**The work function and mean nearest-neighbour distance of films with (001) faces that contain silicon**

The table lists the work function and mean nearest-neighbour distance of 17 films with (001) faces that contain silicon. All values were calculated with PBEsol in Quantum ESPRESSO.

```
crystal,crystal structure,film,work function (eV),mean nearest-neighbour distance (Å)
HfMoSi(001),Pnma,4.1 Å,4.395,2.5690
CoSi(001),P2_13,13.2 Å,4.633,2.2902
RuSi(001),P2_13,7.0 Å,4.799,2.4107
Nb3Al4W3Si8(001),–,"12 Å, Al at the surface",3.303,2.6158
HfTiSi4(001),P2/c,6.0 Å,4.665,2.4872
NbSi2(001),I4/mmm,12.3 Å,4.249,2.5668
BaPtSi(001),P2_13,6.6 Å,3.186,2.5602
Co2PtSi(001),–,"9 Å, Si at the surface",5.059,2.4338
SrSi2(001),P4_332,9.7 Å,3.607,2.6284
Ta2MoSi6(001),C222,19.6 Å,4.044,2.5431
PdRuSi2(001),P2_1,9.4 Å,4.817,2.4097
W2MoSi6(001),C222,13.2 Å,4.321,2.5008
HfSi2(001),Cmcm,9.1 Å,4.406,2.5212
CaSi(001),–,"10 Å, Ca at the surface",3.466,2.7244
PdSi(001),P2_13,4.8 Å,4.753,2.4603
TiSi2(001),Cmcm,5.3 Å,4.533,2.4767
Si(001),I4_1/amd,4.6 Å,3.974,2.4095
```

The work function and the mean nearest-neighbour distance tend to move in opposite directions. A larger work function is mostly found with a smaller mean nearest-neighbour distance. One exception is HfTiSi4(001) compared with Si(001): HfTiSi4(001) has the larger work function of the two (4.665 eV against 3.974 eV), yet its mean nearest-neighbour distance is larger (2.4872 Å against 2.4095 Å). Co2PtSi(001) and CoSi(001) form a further exception. Work function: 5.059 eV for Co2PtSi(001), 4.633 eV for CoSi(001). So the larger work function belongs to Co2PtSi(001). Mean nearest-neighbour distance: 2.4338 Å for Co2PtSi(001), 2.2902 Å for CoSi(001). Against the tendency, the mean nearest-neighbour distance of Co2PtSi(001) is larger. Of all entries, the work function of Co2PtSi(001) is largest (5.059 eV). That of BaPtSi(001) is smallest (3.186 eV).